We calculated the minimum direct gap, volume per atom and formation energy of 13 crystals of space group C2/m with PBEsol, using VASP, and collect the results in the table below.

| crystal | minimum direct gap (eV) | volume per atom (Å³) | formation energy (eV/atom) |
|---|---|---|---|
| Pb5Te4S | 0.5 | 31.6 | -0.405 |
| Cs2SiSe4 | 1.9 | 34.8 | -0.879 |
| SiGe4 | 0.5 | 22.2 | 0.009 |
| BaCO3 | 4.3 | 15.6 | -2.319 |
| BaW2O6 | 1.3 | 15.0 | -2.438 |
| YSc2InN4 | 1.2 | 12.3 | -1.435 |
| Sr2TaBiO6 | 2.5 | 14.7 | -2.637 |
| HfGe3O8 | 2.0 | 10.1 | -2.193 |
| Sr2PtTeO6 | 2.1 | 15.9 | -1.753 |
| AgBiO2 | 1.9 | 17.9 | -0.798 |
| LaY5Ta2O14 | 3.6 | 13.1 | -3.519 |
| Si3SnO8 | 3.3 | 8.8 | -2.468 |
| Pb4TeSe2S | 0.3 | 28.9 | -0.484 |

- For the majority of entries, a crystal whose minimum direct gap is larger than that of another has a lower formation energy.
- This trend is not without exceptions. BaCO3 has a larger minimum direct gap than Sr2TaBiO6 (4.3 eV against 2.5 eV), yet its formation energy is higher (-2.319 eV/atom against -2.637 eV/atom).
- The 8 crystals that contain oxygen have a mean formation energy of -2.266 eV/atom, compared with -0.639 eV/atom for the remaining crystals.